Table of distance to the site's neighbours, density of states near the Fermi level and change in volume per atom for point defects in crystals that contain tungsten

The table below lists the distance to the site's neighbours, density of states near the Fermi level and change in volume per atom of 12 point defects in crystals that contain tungsten, all calculated with HSE06 in the unnamed plane-wave code.

```json
[
  {"crystal": "WB3", "crystal structure": "R-3m", "defect": "25% V", "mean distance to neighbours (Å)": 2.284, "DOS within 0.4 eV of the Fermi level (states/eV per atom)": 0.08, "change in volume (%)": -1.916},
  {"crystal": "Ta15W", "crystal structure": "Pm-3m", "defect": "V-doped, cell of 32 atoms", "mean distance to neighbours (Å)": 2.828, "DOS within 0.4 eV of the Fermi level (states/eV per atom)": 1.05, "change in volume (%)": -0.811},
  {"crystal": "Rh3W", "crystal structure": "P6_3/mmc", "defect": "Ni-doped, cell of 24 atoms", "mean distance to neighbours (Å)": 2.667, "DOS within 0.4 eV of the Fermi level (states/eV per atom)": 0.53, "change in volume (%)": -0.757},
  {"crystal": "Nb4WMo3", "crystal structure": "P4/mmm", "defect": "Mn-doped, cell of 32 atoms", "mean distance to neighbours (Å)": 2.733, "DOS within 0.4 eV of the Fermi level (states/eV per atom)": 0.57, "change in volume (%)": -0.731},
  {"crystal": "Ta4Ru3W", "crystal structure": "I4/mmm", "defect": "Nb-doped, cell of 32 atoms", "mean distance to neighbours (Å)": 2.749, "DOS within 0.4 eV of the Fermi level (states/eV per atom)": 0.58, "change in volume (%)": -0.005},
  {"crystal": "Ir3W", "crystal structure": "P6_3/mmc", "defect": "Nb-doped, cell of 24 atoms", "mean distance to neighbours (Å)": 2.741, "DOS within 0.4 eV of the Fermi level (states/eV per atom)": 0.41, "change in volume (%)": 0.391},
  {"crystal": "WN", "crystal structure": "WC type", "defect": "12.5% B", "mean distance to neighbours (Å)": 2.190, "DOS within 0.4 eV of the Fermi level (states/eV per atom)": 0.37, "change in volume (%)": 1.036},
  {"crystal": "WSi2", "crystal structure": "I4/mmm", "defect": "Sc-doped, cell of 27 atoms", "mean distance to neighbours (Å)": 2.664, "DOS within 0.4 eV of the Fermi level (states/eV per atom)": 0.15, "change in volume (%)": 1.808},
  {"crystal": "Ni4W", "crystal structure": "I4/m", "defect": "Au-doped, cell of 30 atoms", "mean distance to neighbours (Å)": 2.605, "DOS within 0.4 eV of the Fermi level (states/eV per atom)": 0.50, "change in volume (%)": 2.127},
  {"crystal": "WB2", "crystal structure": "P6_3/mmc", "defect": "3.12% Ga", "mean distance to neighbours (Å)": 1.911, "DOS within 0.4 eV of the Fermi level (states/eV per atom)": 0.22, "change in volume (%)": 2.635},
  {"crystal": "W2B", "crystal structure": "I4/mcm", "defect": "Ga-doped, cell of 24 atoms", "mean distance to neighbours (Å)": 2.475, "DOS within 0.4 eV of the Fermi level (states/eV per atom)": 0.42, "change in volume (%)": 3.031},
  {"crystal": "W", "crystal structure": "bcc", "defect": "12.5% La", "mean distance to neighbours (Å)": 2.800, "DOS within 0.4 eV of the Fermi level (states/eV per atom)": 0.47, "change in volume (%)": 6.733}
]
```

As a rule of thumb for this table, the distance to the site's neighbours is larger in crystals whose density of states near the Fermi level is higher. Not every pair fits. Mn-doped Nb4WMo3 has a density of states near the Fermi level of 0.57 states/eV per atom and W with 12.5% La one of 0.47 states/eV per atom, so the density of states near the Fermi level of Mn-doped Nb4WMo3 is higher, but the distance to the site's neighbours of Mn-doped Nb4WMo3 is smaller: 2.733 Å, compared with 2.800 Å for W with 12.5% La.